Calculated electron affinity and ionisation energy for films with (100) faces that contain oxygen

The table below lists electron affinity and ionisation energy for 9 films with (100) faces that contain oxygen. All values were calculated with LDA in CP2K 2026.2. Before these calculations, the structures were relaxed with PBEsol.

```
crystal       crystal structure                     film  electron affinity (eV)  ionisation energy (eV)
MgSiO3(100)                C2/m                    6.2 Å                    3.33                   8.209
TiO2(100)              P4_2/mnm                    4.6 Å                    5.10                   8.304
Mg4ZnO5(100)               C2/m                   17.2 Å                    4.50                   4.603
ScGaO3(100)                C2/m                   12.5 Å                    3.43                   6.872
MgGeO3(100)                C2/m                   21.3 Å                    4.80                   6.655
Ga2O3(100)                    –  12 Å, Ga at the surface                    5.40                   7.474
Na3VO4(100)               I-42m                    7.5 Å                    3.77                   5.605
ScAlO3(100)                C2/m                   18.5 Å                    2.73                   6.784
SiGeN2O(100)               P2_1                   14.4 Å                    4.18                   7.191
```

In this table the ionisation energy and the electron affinity show no clear relation. The ionisation energy of TiO2(100) is the highest in the set (8.304 eV). The ionisation energy of Mg4ZnO5(100) is the lowest (4.603 eV).